Status of the mean nearest-neighbour distance and surface energy calculations for films that contain manganese

This report covers 10 films that contain manganese. For each of them I calculated the mean nearest-neighbour distance and surface energy with MACE-MPA-0 in MACE, and the table gives the values.

```
crystal        crystal structure    film  mean nearest-neighbour distance (Å)  surface energy (J/m²)
Mn2As2O7(110)               C2/m  10.4 Å                               1.7947                   0.42
NbMnC2(10-10)           P6_3/mmc  12.2 Å                               1.9719                   1.12
Mn2B(101)                 I4/mcm   7.9 Å                               2.0860                   2.91
MnGe(001)                  P2_13   9.5 Å                               2.4608                   1.24
MnW(010)                    Cmm2   4.2 Å                               2.5303                   2.50
Mn2ZnAl(110)              P4/mmm   5.7 Å                               2.5822                   1.66
Mn3Zn2Al(110)             P4/mmm   7.8 Å                               2.5885                   1.62
MnAl12(001)                 Im-3   3.7 Å                               2.6656                   1.11
ScMnAu4(010)                C2/m   7.2 Å                               2.7573                   1.23
ZrMnInAu(110)               P4mm   4.9 Å                               2.7864                   0.89
```

Among these results, Mn2As2O7(110) has the smallest mean nearest-neighbour distance (1.7947 Å) and ZrMnInAu(110) the largest mean nearest-neighbour distance (2.7864 Å). Knowing the mean nearest-neighbour distance of a crystal here tells me little about its surface energy.